Calculated values: density, shear modulus and Debye temperature of crystals that contain phosphorus

The table below lists density, shear modulus and Debye temperature for 9 crystals that contain phosphorus, calculated with r2SCAN in the unnamed code.

| crystal | density (g/cm³) | shear modulus (GPa) | elastic Debye temperature (K) |
|---|---|---|---|
| Th2AsP (P4/mmm) | 10.091 | 38 | 225.75 |
| ZnSnAsP (Cc) | 5.038 | 40 | 321.79 |
| Zn2Ge2SbP3 (C2) | 4.671 | 47 | 376.50 |
| Al3CuP2Se2 (P-4m2) | 3.591 | 39 | 398.13 |
| AlGaInP3 (Cm) | 3.824 | 47 | 411.82 |
| Ga6P5N (P31m) | 4.398 | 62 | 470.53 |
| Al3CuP2S2 (P-4m2) | 2.889 | 43 | 479.02 |
| Ta2V2Si4As3P (I4mm) | 7.706 | 109 | 504.04 |
| MoP2 (Cmc2_1) | 5.923 | 136 | 641.42 |

Density ranges from 2.889 g/cm³ for Al3CuP2S2 to 10.091 g/cm³ for Th2AsP. Shear modulus and density show no clear relation in this table. Splitting the table, the 3 crystals that contain arsenic average 7.612 g/cm³ in density, against 4.216 g/cm³ for all others.